For 8 crystals of three elements, the density of states near the Fermi level, density and mean nearest-neighbour distance listed here were calculated with LDA, using SIESTA. The mean atomic mass is given by the chemical formula alone and was not calculated.

| crystal | structure | DOS within 0.2 eV of the Fermi level (states/eV per atom) | density (g/cm³) | mean nearest-neighbour distance (Å) | mean atomic mass (u) |
|---|---|---|---|---|---|
| LiAuGe | P6_3/mmc | 0.27 | 9.610 | 2.643 | 92 |
| In2CN | R-3m | 0.41 | 8.172 | 2.345 | 64 |
| GaSbN2 | R-3m | 0.16 | 7.502 | 2.239 | 55 |
| Al2CoRu | P4/mmm | 0.57 | 7.388 | 2.483 | 53 |
| TiSnSe4 | C2/m | 0.37 | 5.772 | 2.590 | 80 |
| Ti3C2N | I4/mmm | 0.26 | 5.269 | 2.111 | 30 |
| Si3Ge3Sn2 | R3m | 0.05 | 4.613 | 2.453 | 67 |
| Si5Ge2C3 | R3m | 0.21 | 3.978 | 2.083 | 32 |

At the top of the range in mean nearest-neighbour distance stands LiAuGe with 2.643 Å, while Si5Ge2C3, with 2.083 Å, sits at the bottom. Crystals with a higher mean atomic mass mostly have a larger mean nearest-neighbour distance as well. An exception appears with In2CN and Al2CoRu. Although In2CN has the higher mean atomic mass (64 u against 53 u), its mean nearest-neighbour distance of 2.345 Å is smaller than the 2.483 Å of Al2CoRu.